In the table, 16 elemental crystals are listed together with their density and volume per atom, obtained from PBE+D3 calculations performed in ABINIT.

\begin{tabular}{lrrr}
\hline
crystal & structure & density (g/cm³) & volume per atom (Å³) \\
\hline
As & R-3m & 5.75 & 21.6 \\
Ge & I4\_1/amd & 6.34 & 19.0 \\
Ga & P2\_1/m & 6.22 & 18.6 \\
Ge & Cmmm & 6.31 & 19.1 \\
Ge & P6\_3/mmc & 5.03 & 24.0 \\
Pt & hcp & 21.28 & 15.2 \\
Pd & hcp & 11.99 & 14.7 \\
Ga & C2/c & 6.16 & 18.8 \\
Ge & Imma & 6.30 & 19.1 \\
Al & hcp & 2.76 & 16.2 \\
Ga & Cmcm & 6.19 & 18.7 \\
In & I4/mmm & 7.20 & 26.5 \\
Sb & I4/mmm & 7.53 & 26.9 \\
Sn & fcc & 7.20 & 27.4 \\
Ti & P6/mmm & 4.85 & 16.4 \\
Ga & I4/mmm & 6.33 & 18.3 \\
\hline
\end{tabular}

The smallest volume per atom was calculated for Pd, 14.7 Å³, whereas Sn reaches the largest volume per atom in the set, 27.4 Å³. When the density is compared with the volume per atom across the table, no systematic trend emerges. For the density, the mean atomic mass is divided by the volume per atom. The mass is taken in u, the volume in Å³, and the quotient times 1.6605 gives g/cm³.